# Computed band gap and mean nearest-neighbour distance for crystals of space group Ibam

This table collects calculated band gap and mean nearest-neighbour distance for 11 crystals of space group Ibam, obtained with r2SCAN in the unnamed code.

| crystal | band gap (eV) | mean nearest-neighbour distance (Å) |
|---|---|---|
| K2NaAlAs2 | 1.65 | 2.8716 |
| NaAlHg2As2 | 0.00 | 2.6547 |
| K2GeAs2 | 1.14 | 2.8401 |
| Rb2MnS2 | 2.07 | 2.8090 |
| Lu2Co3Si5 | 0.00 | 2.3599 |
| K2MnS2 | 1.92 | 2.7323 |
| Cs2MnS2 | 2.03 | 2.8962 |
| K2TiAs2 | 0.56 | 2.8265 |
| Lu2Fe3Si5 | 0.00 | 2.3952 |
| Lu2Ru3Si5 | 0.00 | 2.4882 |
| Ti | 0.00 | 2.7436 |

As a tendency, the mean nearest-neighbour distance increases with the band gap. The tendency does not hold for Rb2MnS2 and K2NaAlAs2. Although Rb2MnS2 has a larger band gap, 2.07 eV against 1.65 eV, its mean nearest-neighbour distance of 2.8090 Å is smaller than the 2.8716 Å of K2NaAlAs2.

K2MnS2 and K2TiAs2 also depart from the tendency. Although K2MnS2 has the larger band gap of the two (1.92 eV against 0.56 eV), its mean nearest-neighbour distance of 2.7323 Å is smaller than the 2.8265 Å found for K2TiAs2. In the series K2MnS2 1.92 eV, Rb2MnS2 2.07 eV, Cs2MnS2 2.03 eV, the band gap does not change in one direction down the group. Crystals that contain sulfur, 3 in number, have a mean band gap of 2.01 eV, while the rest average 0.42 eV.